Calculated shear modulus, formation energy and Debye temperature of crystals that contain niobium

All values below come from PET-MAD-S 1.6 calculations in UPET 0.3.1 and give the shear modulus, formation energy and Debye temperature of 8 crystals that contain niobium.

```
crystal      structure  shear modulus (GPa)  formation energy (eV/atom)  elastic Debye temperature (K)
Ti2Nb2CN3         Cmmm               137.59                     -1.4224                         689.43
TaNb2C3           Immm               124.86                     -0.7129                         525.08
Nb4Al2CN         P-3m1               113.15                     -0.7025                         564.94
Zr4Nb3N7          C2/m               112.72                     -1.6140                         565.87
Ti3NbSi2Ge2         Pm                72.26                     -0.4651                         466.44
TiTa2Nb2Ru5     P4/mmm                50.91                     -0.4211                         280.03
HfNbSi            P3m1                45.98                     -0.1894                         287.58
Ta3Nb2          I4/mmm                25.19                     -0.0013                         176.42
```

Crystals with a higher Debye temperature tend to have a higher shear modulus as well. Exceptions exist, among them Zr4Nb3N7 and TaNb2C3. The Debye temperature of Zr4Nb3N7 is higher (565.87 K versus 525.08 K), while its shear modulus is lower (112.72 GPa versus 124.86 GPa). Averaged over the 3 crystals that contain carbon, the shear modulus is 125.20 GPa. The others average 61.41 GPa.